Results for point defects in crystals that contain manganese: maximum atomic spin moment and maximum gap near the Fermi level

The table below lists maximum atomic spin moment and maximum gap near the Fermi level for 11 point defects in crystals that contain manganese, all calculated with PBE in VASP 6.6.1.

| crystal | crystal structure | defect | max. spin moment of an atom (μB) | max. gap near the Fermi level (eV) |
|---|---|---|---|---|
| Na4Li2MnCl8 | I4/mmm | close pair of Br dopants, cell of 30 atoms | 4.46 | 2.43 |
| MnBr2 | – | 25% Li, sheet | 4.22 | 1.25 |
| MnO | R-3m | O vacancy, +4.5% biaxial strain in the (0001) plane, cell of 31 atoms | 4.33 | 0.47 |
| RbMnF3 | cubic perovskite | Mn vacancy, cell of 29 atoms | 4.50 | 0.98 |
| MnSe | R-3m | Mn-on-Se antisite, cell of 28 atoms | 4.15 | 0.20 |
| V2Mn2O7 | C2/m | V vacancy, cell of 32 atoms | 4.39 | 0.62 |
| ZrMnO3 | R3c | Fe-doped, cell of 40 atoms | 4.35 | 0.75 |
| YMn2O4 | C2/c | 12.5% Fe | 4.39 | 0.53 |
| CaMn2O4 | Fddd | Ni-doped, cell of 28 atoms | 3.50 | 0.50 |
| MnSiO4 | Cmmm | Fe-doped, cell of 36 atoms | 2.60 | 0.23 |
| LiMnF3 | P6_322 | Cu interstitial, cell of 31 atoms | 4.59 | 1.14 |

In most cases a larger maximum gap near the Fermi level goes along with a larger maximum atomic spin moment. MnBr2 with 25% Li and the V vacancy in V2Mn2O7 are a case where it does not hold. MnBr2 with 25% Li has 1.25 eV for maximum gap near the Fermi level and the V vacancy in V2Mn2O7 has 0.62 eV, yet the maximum atomic spin moment of MnBr2 with 25% Li is smaller, at 4.22 μB against 4.39 μB.